**Density and volume per atom of crystals that contain potassium**

Table lists 18 crystals that contain potassium with density and volume per atom, calculated with SevenNet-0 in SevenNet 0.13.0. Mean atomic mass is not a calculated result. It follows from the formula.

```
crystal                   density (g/cm³)  volume per atom (Å³)  mean atomic mass (u)
KLiTa2O6 (Amm2)                     6.498                 12.88                 50.39
KScHfSnO6 (Pm)                      5.577                 14.21                 47.72
KLaZr2O6 (P4/mmm)                   5.194                 14.59                 45.64
KTlSnF6 (P3m1)                      5.033                 17.46                 52.91
KAuSeO6 (P312)                      4.814                 15.75                 45.67
KAuF4 (I4/mcm)                      4.643                 18.60                 52.01
KScZr2O6 (I-42m)                    4.544                 13.25                 36.25
KLaTe2 (R-3m)                       4.524                 39.75                108.30
K2TiTeO6 (Amm2)                     4.494                 12.92                 34.97
KZn4AsO3 (P-6m2)                    4.447                 17.57                 47.06
KScCuO3 (Imm2)                      4.287                 12.63                 32.60
K2PtC2 (P-3m1)                      4.021                 24.56                 59.46
K2TaNbS6 (P4/mmm)                   3.971                 22.77                 54.44
K3Bi (Fm-3m)                        3.240                 41.81                 81.57
KBaI2Br (P4/mmm)                    3.072                 55.14                102.03
KBaH3 (cubic perovskite)            2.887                 20.65                 35.89
K2NaCoF6 (F-43m)                    2.762                 16.48                 27.41
K2CO3 (C2/c)                        2.328                 16.43                 23.03
```

Crystals with a higher mean atomic mass mostly have a larger volume per atom as well. KLiTa2O6 and K2NaCoF6 go against the trend. Mean atomic mass: 50.39 u and 27.41 u. Volume per atom: 12.88 Å³ and 16.48 Å³, so the volume per atom of KLiTa2O6 is smaller. Another exception: the mean atomic mass of KScHfSnO6 is higher than that of KBaH3 (47.72 u vs. 35.89 u), yet the volume per atom of KScHfSnO6 is smaller (14.21 Å³ vs. 20.65 Å³). Of all entries, KBaI2Br has the largest volume per atom and KScCuO3 the smallest (55.14 Å³ and 12.63 Å³). Mean volume per atom: 14.47 Å³ for the 9 crystals that contain oxygen, 28.58 Å³ for the others.